Here we compare 7 point defects in crystals that contain oxygen by their maximum atomic spin moment and gap between filled and empty levels. Every value comes from an mTASK calculation in VASP. The atomic positions and cell shapes are relaxed beforehand with HSE06.

```
crystal	crystal structure	defect	max. spin moment of an atom (μB)	gap between filled and empty levels (eV)
HfSiO4	I4_1/amd	Ba-doped, cell of 48 atoms	0.2	0.48
Li3NbO4	I-43m	P-doped, cell of 32 atoms	0.4	0.99
BaTiO3	Amm2	As-doped, cell of 40 atoms	0.4	0.84
BeO	P4_2/mnm	As-doped, cell of 32 atoms	0.4	1.47
MgWO4	P2/c	25% Cu	0.7	0.73
HfO2	P4_2/nmc	Rh-doped, cell of 24 atoms	0.8	1.10
Ta2O5	Pmmn	25% Mn	3.1	0.07
```

The largest maximum atomic spin moment belongs to Ta2O5 with 25% Mn (3.1 μB) and the smallest to Ba-doped HfSiO4 (0.2 μB). This set of crystals reveals no clear connection between the gap between filled and empty levels and the maximum atomic spin moment.